## Results for crystals of space group P4/mmm that contain oxygen: density and minimum optical phonon frequency

For each of 15 crystals of space group P4/mmm that contain oxygen, the table lists the density and minimum optical phonon frequency. These are computed values, obtained with SevenNet-0 as implemented in SevenNet.

| crystal | density (g/cm³) | min. optical phonon at Γ (cm⁻¹) |
|---|---|---|
| Mg2TiCrO6 | 3.659 | -241.23 |
| Ba2LiScO4 | 4.568 | 65.73 |
| ZrTi2Ge3O9 | 4.801 | -298.51 |
| ZrTiGe2O6 | 4.834 | -302.84 |
| NaLaTi2O6 | 4.906 | -72.88 |
| Y2ScAlO6 | 4.928 | -220.89 |
| LiAgO | 5.881 | 141.45 |
| Ba2ZrSnO6 | 6.405 | 77.11 |
| La2PdSiO6 | 6.860 | -246.48 |
| HfTiSn2O6 | 6.971 | -240.81 |
| Ba2Nb3PbO9 | 7.066 | -30.31 |
| Sc2HfPbO6 | 7.355 | -255.42 |
| BaSn2PbO6 | 7.830 | -87.38 |
| La2PtSiO6 | 7.872 | -256.73 |
| ZrHf2Pb3O9 | 9.240 | -124.82 |

We see no clear connection between the density and the minimum optical phonon frequency of these crystals. The density ranges from 3.659 g/cm³ for Mg2TiCrO6 to 9.240 g/cm³ for ZrHf2Pb3O9. If the table shows a negative phonon frequency, that frequency is in fact imaginary. The structure is then not stable in this form.